Calculated formation energies for crystals of space group Cm

This table holds the formation energies of 13 crystals of space group Cm. The numbers come from PBEsol calculations run in Quantum ESPRESSO. The mean atomic mass is taken from the formula. It is not a result of the calculations.

| crystal | formation energy (eV/atom) | mean atomic mass (u) |
|---|---|---|
| AlGaIn3AsP4 | -0.2908 | 64 |
| AgSnSb3 | 0.1354 | 118 |
| RuWMoO8 | -1.7450 | 46 |
| AlGaIn2As4 | -0.2575 | 78 |
| AlGaIn2Sb4 | -0.0793 | 102 |
| AlGaIn2P4 | -0.3201 | 56 |
| Al6SbAs3P2 | -0.4143 | 48 |
| In4BrN3Cl2 | -0.1626 | 65 |
| Ba3SrCu4O8 | -1.7227 | 55 |
| Al2Ga9InN12 | -0.6988 | 40 |
| TaNb3As2N2 | -0.7937 | 80 |
| Ga5In2Sb5P2 | -0.1219 | 89 |
| GaIn3AsN3 | 0.0459 | 66 |

Of all crystals in the table, AgSnSb3 has the highest formation energy (0.1354 eV/atom). RuWMoO8 has the lowest formation energy (-1.7450 eV/atom). Crystals with a higher formation energy tend to have a higher mean atomic mass as well. The trend is not strict. For AlGaIn3AsP4 the formation energy is -0.2908 eV/atom, for TaNb3As2N2 it is -0.7937 eV/atom. So AlGaIn3AsP4 has the higher formation energy. But the mean atomic mass of AlGaIn3AsP4 (64 u) is lower than that of TaNb3As2N2 (80 u). In the series AlGaIn2P4 -0.3201 eV/atom, AlGaIn2As4 -0.2575 eV/atom, AlGaIn2Sb4 -0.0793 eV/atom, one element is replaced by the next one down its group. Each time, the formation energy increases. Split the table into two groups. The 8 crystals that contain indium have a mean formation energy of -0.2356 eV/atom. The rest have a mean of -0.9081 eV/atom.

Some of these crystals are known only on paper. These calculations do not tell us which ones can be made.